**Computed mean nearest-neighbour distance and minimum direct gap for crystals of four elements**

We calculated the mean nearest-neighbour distance and minimum direct gap of 15 crystals of four elements using PBE as implemented in CP2K. The table below collects the values. The mean atomic mass in the table was not a result of the calculations. It followed directly from the chemical formula.

| crystal | mean atomic mass (u) | mean nearest-neighbour distance (Å) | minimum direct gap (eV) |
|---|---|---|---|
| K6NbSbSe8 (R3) | 68 | 2.809 | 1.30 |
| Cs2LaLuS4 (C2/m) | 88 | 2.951 | 2.34 |
| Rb2SrSnBr6 (P2_1/c) | 86 | 3.119 | 1.74 |
| HfAl2PbO6 (Imm2) | 54 | 1.981 | 3.34 |
| AlGa2Sb2As (Imm2) | 81 | 2.569 | 0.24 |
| Mg2ZrHfO6 (P4/mmm) | 41 | 2.207 | 1.10 |
| Ca3ZrTi2O9 (P4/mmm) | 30 | 2.116 | 1.89 |
| ScTaAl2O7 (Cmmm) | 36 | 1.930 | 2.22 |
| KScHf2O6 (Amm2) | 54 | 2.084 | 3.56 |
| CsLiTa2O6 (R3m) | 60 | 2.010 | 3.11 |
| Li2ScRhO4 (P-3m1) | 28 | 1.859 | 1.31 |
| Li2Nb2PbO7 (I4/mmm) | 43 | 2.060 | 2.14 |
| CdCu2SiTe4 (I-42m) | 97 | 2.635 | 0.27 |
| Au2AsPO8 (C2) | 52 | 1.703 | 1.75 |
| Zn3Hg2SeS4 (Imm2) | 80 | 2.434 | 0.37 |

Broadly, the crystals with the larger mean nearest-neighbour distances were also those with the higher mean atomic masses. A counterexample came from Mg2ZrHfO6 and CsLiTa2O6: with 2.207 Å the mean nearest-neighbour distance of Mg2ZrHfO6 was larger than the 2.010 Å of CsLiTa2O6, but its mean atomic mass of 41 u was lower than 60 u. No crystal in the table exceeded the mean nearest-neighbour distance of Rb2SrSnBr6, which came to 3.119 Å, and none fell below the 1.703 Å of Au2AsPO8.